# Films that contain germanium: ionisation energy, band gap and electron affinity

The table lists the ionisation energy, band gap and electron affinity of 14 films that contain germanium, calculated with PBE+D3(BJ) in GPAW 26.7.0. These calculations started from structures that had already been relaxed with PBEsol.

| crystal | crystal structure | film | ionisation energy (eV) | band gap (eV) | electron affinity (eV) |
|---|---|---|---|---|---|
| SiGeO4(100) | Cmmm | 9.1 Å | 7.67 | 2.373 | 5.297 |
| GeSnO4(100) | – | 10 Å, O at the surface | 7.62 | 0.563 | 7.058 |
| Zn2GeO4(110) | I-42d | 12.6 Å | 7.47 | 2.061 | 5.411 |
| GeO2(101) | rutile | 9.7 Å | 7.15 | 1.585 | 5.566 |
| InAgGe2O6(11-20) | R-3 | 10.4 Å | 6.86 | 1.260 | 5.596 |
| Ge2N2O(010) | Cmc2_1 | 11.6 Å | 6.61 | 1.937 | 4.678 |
| Si2GeN4(010) | P2_1/m | 4.4 Å | 5.90 | 0.727 | 5.168 |
| MgGeAs2(010) | Pna2_1 | 4.2 Å | 5.35 | 1.318 | 4.035 |
| SiGe2Sn(11-20) | R3m | 4.1 Å, H-capped | 4.86 | 1.981 | 2.882 |
| Ge3Sn(11-20) | R3m | 4.2 Å, H-capped | 4.80 | 1.751 | 3.050 |
| Cu2GeSe3(100) | Imm2 | 4.0 Å | 4.70 | 0.538 | 4.164 |
| SnGeSiC(11-20) | P3m1 | 3.7 Å | 4.70 | 0.762 | 3.937 |
| Si2Ge3C(11-20) | P3m1 | 3.7 Å | 4.70 | 0.453 | 4.243 |
| GeSn(11-20) | wurtzite | 8.6 Å, H-capped | 4.69 | 1.153 | 3.535 |

At 7.67 eV, SiGeO4(100) showed the highest ionisation energy of the table. GeSn(11-20) showed the lowest ionisation energy, at 4.69 eV. A larger electron affinity generally went together with a higher ionisation energy. InAgGe2O6(11-20) was an exception when compared with SiGeO4(100). Its electron affinity was larger, 5.596 eV against 5.297 eV, and yet its ionisation energy was lower, 6.86 eV against 7.67 eV.